## Calculated band gap, effective electron mass and effective hole mass for crystals of three elements

VASP 6.6.1 was used with r2SCAN to calculate band gap, effective electron mass and effective hole mass. The calculations cover 8 crystals of three elements. The table below gives the results. r2SCAN+rVV10 was used for an earlier relaxation of the crystal structures. Unlike the other values, the mean atomic mass requires no calculation. The formula determines it.

| crystal | structure | mean atomic mass (u) | band gap (eV) | electron mass (mₑ) | hole mass (mₑ) |
|---|---|---|---|---|---|
| Ge2OF2 | C2/m | 40 | 3.47 | 1.3 | 0.877 |
| NiH2O2 | P-3m1 | 19 | 2.55 | 1.6 | 1.272 |
| CdH2O2 | P-3m1 | 29 | 2.24 | 0.3 | 1.138 |
| Y2Ge2Te5 | P-3m1 | 107 | 1.02 | 0.7 | 0.591 |
| PbSnS2 | P3m1 | 98 | 0.93 | 0.5 | 0.263 |
| Ge2Bi2Te5 | P-3m1 | 133 | 0.77 | 0.1 | 0.131 |
| B2PN | Amm2 | 17 | 0.63 | 0.4 | 0.608 |
| CdPbO2 | P4mm | 88 | 0.47 | 0.4 | 0.969 |

The mean atomic mass and the effective hole mass mostly move in opposite directions. Where the mean atomic mass is higher, the effective hole mass is usually smaller. Compare CdH2O2 with B2PN. The mean atomic mass is 29 u for CdH2O2 and 17 u for B2PN, so it is higher for CdH2O2. The effective hole mass is 1.138 mₑ for CdH2O2 and 0.608 mₑ for B2PN, which is larger for CdH2O2.

Of the crystals in the table, 4 contain oxygen. Their mean effective hole mass is 1.064 mₑ. For the rest the mean is 0.398 mₑ. The effective hole mass ranges from 0.131 mₑ for Ge2Bi2Te5 to 1.272 mₑ for NiH2O2.